In the table, 8 antimony-doped crystals that contain phosphorus are listed together with their change in volume per atom, distance to the site's neighbours and maximum gap near the Fermi level, obtained from HSE06 calculations performed in the unnamed code.

| crystal | crystal structure | defect | change in volume (%) | mean distance to neighbours (Å) | max. gap near the Fermi level (eV) |
|---|---|---|---|---|---|
| Ca3Zn2Cu2P4 | P-3m1 | Sb-doped, cell of 33 atoms | 2.70 | 2.528 | 0.6 |
| AlSiP3 | Pnma | Sb-doped, cell of 40 atoms | 1.56 | 2.515 | 0.7 |
| Sr2ZnBiP | P2_1/m | Sb-doped, cell of 30 atoms | -0.50 | 2.673 | 0.9 |
| CaP | P-62m | Sb-doped, cell of 72 atoms | 0.95 | 2.579 | 1.0 |
| Mg2PN3 | Cmc2_1 | Sb-doped, cell of 48 atoms | 2.72 | 2.401 | 1.5 |
| BP | wurtzite | Sb-doped, cell of 72 atoms | 1.30 | 2.153 | 1.6 |
| Zn2PN3 | Cmc2_1 | Sb-doped, cell of 36 atoms | 6.86 | 2.306 | 2.5 |
| CuPN2 | I-42d | Sb-doped, cell of 40 atoms | 3.48 | 1.943 | 2.9 |

- The changes in volume per atom range from -0.50 % for Sb-doped Sr2ZnBiP to 6.86 % for Sb-doped Zn2PN3.
- In general, the change in volume per atom is smaller where the distance to the site's neighbours is larger.
- A counterexample is Sb-doped Ca3Zn2Cu2P4, whose distance to the site's neighbours (2.528 Å) is larger than that of Sb-doped BP (2.153 Å) but whose change in volume per atom (2.70 %) is larger than the value for Sb-doped BP (1.30 %).
- The 3 crystals that contain nitrogen have a mean change in volume per atom of 4.35 %, against 1.20 % for the rest.